Calculated maximum shift of a host atom, outward shift of the neighbours, density of states near the Fermi level and defect formation energy of point defects in crystals that contain tantalum

This report covers 7 point defects in crystals that contain tantalum. Their maximum shift of a host atom, outward shift of the neighbours, density of states near the Fermi level and defect formation energy were obtained from PBE calculations carried out in VASP and are given in the following table.

| crystal | crystal structure | defect | max. shift of a host atom (Å) | mean outward shift of neighbours (Å) | DOS within 0.4 eV of the Fermi level (states/eV per atom) | defect formation energy (eV) |
|---|---|---|---|---|---|---|
| TaSiC2 | P3m1 | C vacancy (site 4 of 6), cell of 35 atoms | 0.54 | 0.27 | 0.308 | 2.452 |
| TaRu3 | Cu3Au type | Ta-on-Ru antisite, cell of 32 atoms | 0.15 | 0.05 | 1.079 | 1.017 |
| TaMoN2 | P-3m1 | Ta vacancy, cell of 35 atoms | 0.12 | 0.02 | 0.334 | 1.276 |
| TaNbN | P31m | N vacancy (site 1 of 2), cell of 26 atoms | 0.02 | 0.01 | 0.509 | 3.233 |
| TaW3Si8 | Pmmm | Si vacancy (next to 5 Si, 2 Ta and 3 W), cell of 23 atoms | 0.10 | -0.02 | 0.355 | 2.668 |
| TiTaSi2 | Cmmm | Ta vacancy, cell of 31 atoms | 0.28 | -0.12 | 0.593 | 1.638 |
| TaSiSnC | Pmm2 | Sn vacancy, cell of 31 atoms | 1.51 | -0.50 | 0.445 | -0.022 |

Where the maximum shift of a host atom is larger, the defect formation energy is usually lower. This does not hold for the C vacancy in TaSiC2 and the Ta-on-Ru antisite in TaRu3. The maximum shift of a host atom is 0.54 Å for the C vacancy in TaSiC2 and 0.15 Å for the Ta-on-Ru antisite in TaRu3, while the defect formation energy is 2.452 eV and 1.017 eV, so the defect formation energy of the C vacancy in TaSiC2 is higher. The 4 crystals that contain silicon have a mean maximum shift of a host atom of 0.61 Å, compared with 0.10 Å for the others.

Each defect is taken to be neutral, and its energy refers to exchange of atoms with the pure elements.